## Computed gap between filled and empty levels and maximum atomic spin moment for indium-doped crystals

Each row of the table belongs to one of 11 indium-doped crystals and gives gap between filled and empty levels and maximum atomic spin moment, calculated with mBJ in VASP. All structures come from an earlier relaxation with PBEsol, a different method.

| crystal | crystal structure | defect | gap between filled and empty levels (eV) | max. spin moment of an atom (μB) |
|---|---|---|---|---|
| FeBO3 | R-3c | In-doped, cell of 40 atoms | 2.40 | 4.182 |
| Li2Cr3TeO8 | R-3m | In-doped, cell of 28 atoms | 0.71 | 2.702 |
| SrF2 | fluorite | In-doped, cell of 24 atoms | 2.25 | 0.734 |
| PbCl2 | Pnma | In-doped, cell of 24 atoms | 1.26 | 0.545 |
| Si3Ge2SnN8 | C2 | In-doped, cell of 28 atoms | 0.38 | 0.498 |
| Ge2SiN4 | Cc | In-doped, cell of 28 atoms | 0.28 | 0.493 |
| ZrHf3O8 | Pmm2 | In-doped, cell of 24 atoms | 0.03 | 0.245 |
| Si3Ge3N8 | C2 | In-doped, cell of 28 atoms | 0.00 | 0.216 |
| SnSiO4 | Cmmm | In-doped, cell of 24 atoms | 0.00 | 0.165 |
| MgCdSn2O6 | R3 | In-doped, cell of 40 atoms | 0.00 | 0.130 |
| SiC | wurtzite | In-doped, cell of 36 atoms | 0.00 | 0.125 |

In most cases, the gap between filled and empty levels is larger where the maximum atomic spin moment is larger. In-doped Li2Cr3TeO8 runs against this: its maximum atomic spin moment is larger than that of In-doped SrF2 (2.702 μB against 0.734 μB), yet its gap between filled and empty levels, 0.71 eV, is smaller than the 2.25 eV of In-doped SrF2. For the 5 crystals that contain silicon, the mean gap between filled and empty levels comes to 0.13 eV. The other crystals give a mean of 1.11 eV.